### Table of volume per atom and density for crystals of space group I4/mmm

This memo covers 10 crystals of space group I4/mmm. For each one the table gives the volume per atom and density, calculated with PBEsol in VASP.

\begin{tabular}{lrr}
\hline
crystal & volume per atom (Å³) & density (g/cm³) \\
\hline
HfTa2NbC4 & 11.235 & 12.6 \\
ZrHf2CN2 & 11.796 & 11.5 \\
InNi3 & 12.479 & 9.7 \\
Mn2Cu3 & 12.279 & 8.1 \\
YNi2Ge2 & 15.620 & 7.5 \\
Ba2CaGe4PbO12 & 11.492 & 7.3 \\
NaFe2Sb2 & 20.502 & 6.1 \\
ZnSn4S5 & 23.029 & 5.1 \\
Mg3Ga & 20.192 & 2.9 \\
Rb3CrCl6 & 32.768 & 2.6 \\
\hline
\end{tabular}

No crystal in the table exceeds Rb3CrCl6 in volume per atom (32.768 Å³), and none falls below HfTa2NbC4 (11.235 Å³). Density and volume per atom broadly move in opposite directions. Most crystals with a higher density have a smaller volume per atom. I find that InNi3 and Ba2CaGe4PbO12 break the tendency. InNi3 has the higher density (9.7 g/cm³ to 7.3 g/cm³), while its volume per atom, 12.479 Å³, is larger than that of Ba2CaGe4PbO12, 11.492 Å³. InNi3 takes up more volume per atom than Ba2CaGe4PbO12, yet it is denser. Its atoms are heavier on average (73 u against 50 u), and that explains it.